Crystals of space group P6_3/mmc that contain carbon and their calculated density and formation energy

Calculations with r2SCAN in GPAW 26.7.0 supply the density and formation energy of 16 crystals of space group P6_3/mmc that contain carbon, and these values make up the table below. The mean atomic mass requires no calculation of the kind described above, since it is fixed by the formula.

```json
[
  {"crystal": "Hf3AlC2", "density (g/cm³)": 10.602, "formation energy (eV/atom)": -0.9324, "mean atomic mass (u)": 98},
  {"crystal": "Nb2PC", "density (g/cm³)": 6.967, "formation energy (eV/atom)": -0.9284, "mean atomic mass (u)": 57},
  {"crystal": "Zr2SnC", "density (g/cm³)": 7.215, "formation energy (eV/atom)": -0.9190, "mean atomic mass (u)": 78},
  {"crystal": "Zr3C2", "density (g/cm³)": 6.252, "formation energy (eV/atom)": -0.8834, "mean atomic mass (u)": 60},
  {"crystal": "Hf2InC", "density (g/cm³)": 11.401, "formation energy (eV/atom)": -0.8498, "mean atomic mass (u)": 121},
  {"crystal": "Ti2AlC", "density (g/cm³)": 4.034, "formation energy (eV/atom)": -0.8176, "mean atomic mass (u)": 34},
  {"crystal": "Hf2AlC", "density (g/cm³)": 9.893, "formation energy (eV/atom)": -0.7953, "mean atomic mass (u)": 99},
  {"crystal": "Nb2AsC", "density (g/cm³)": 7.894, "formation energy (eV/atom)": -0.7949, "mean atomic mass (u)": 68},
  {"crystal": "Zr4Al3C6", "density (g/cm³)": 5.363, "formation energy (eV/atom)": -0.7947, "mean atomic mass (u)": 40},
  {"crystal": "Hf2TlC", "density (g/cm³)": 13.396, "formation energy (eV/atom)": -0.7631, "mean atomic mass (u)": 143},
  {"crystal": "Nb3AlC2", "density (g/cm³)": 6.802, "formation energy (eV/atom)": -0.6916, "mean atomic mass (u)": 55},
  {"crystal": "Nb2GaC", "density (g/cm³)": 7.714, "formation energy (eV/atom)": -0.6495, "mean atomic mass (u)": 67},
  {"crystal": "V3AlC2", "density (g/cm³)": 5.149, "formation energy (eV/atom)": -0.6291, "mean atomic mass (u)": 34},
  {"crystal": "TaC", "density (g/cm³)": 12.303, "formation energy (eV/atom)": -0.5899, "mean atomic mass (u)": 96},
  {"crystal": "AlW2C", "density (g/cm³)": 12.809, "formation energy (eV/atom)": -0.0024, "mean atomic mass (u)": 102},
  {"crystal": "InBC", "density (g/cm³)": 6.192, "formation energy (eV/atom)": 0.3809, "mean atomic mass (u)": 46}
]
```

- The highest density in the table belongs to Hf2TlC (13.396 g/cm³), the lowest to Ti2AlC (4.034 g/cm³).
- On the whole, crystals with a higher density also have a higher mean atomic mass.
- One exception is TaC. Its density of 12.303 g/cm³ exceeds the 9.893 g/cm³ of Hf2AlC, while its mean atomic mass, at 96 u, is lower than that of Hf2AlC, at 99 u.
- The lower density of Hf2AlC compared with TaC, despite its heavier atoms, is explained entirely by the space the atoms occupy. For Hf2AlC the volume per atom is 16.6 Å³, and for TaC it is 13.0 Å³.
- Grouping the table, we obtain a mean density of 11.323 g/cm³ for the 4 crystals that contain hafnium and of 7.391 g/cm³ for all others.